# Elastic constant C44, maximum zone-centre phonon frequency without LO shift and elastic constant C11 across a set of crystals that contain gallium

Here we look at 7 crystals that contain gallium. For each one, the elastic constant C44, maximum zone-centre phonon frequency without LO shift and elastic constant C11 were computed with MACE-MPA-0, using MACE, and the results are collected in the table.

| crystal | C44 (GPa) | max. phonon at Γ, no LO shift (cm⁻¹) | C11 (GPa) |
|---|---|---|---|
| GaIn2SbAs2 (P-3m1) | 33.3 | 124.35 | 81.9 |
| AlGa2Sb2As (P3m1) | 22.7 | 296.40 | 95.2 |
| VGaGeC (P3m1) | 20.2 | 515.78 | 123.5 |
| La3GaN4 (Pm-3m) | 58.5 | 268.77 | 165.7 |
| Ba2TaGaO6 (P4/mmm) | 94.3 | 675.22 | 274.6 |
| Mn6GaInC2 (P4/mmm) | 85.4 | 582.06 | 277.7 |
| Sc2Ga3In3O12 (R3) | 61.5 | 621.42 | 278.6 |

The highest elastic constant C44 belongs to Ba2TaGaO6 (94.3 GPa), the lowest to VGaGeC (20.2 GPa). There is a tendency here, though not a strict law. A higher elastic constant C44 generally goes with a higher elastic constant C11. GaIn2SbAs2 and VGaGeC run against this tendency. GaIn2SbAs2 has the higher elastic constant C44 of the two (33.3 GPa and 20.2 GPa), while its elastic constant C11 is lower (81.9 GPa and 123.5 GPa). The same kind of deviation appears for Ba2TaGaO6 and Sc2Ga3In3O12. Although Ba2TaGaO6 has the higher elastic constant C44 of the two (94.3 GPa versus 61.5 GPa), its elastic constant C11 is lower: 274.6 GPa for Ba2TaGaO6 and 278.6 GPa for Sc2Ga3In3O12.

Keep in mind that such calculations cannot show whether every one of these crystals can be made, and some are known only on paper.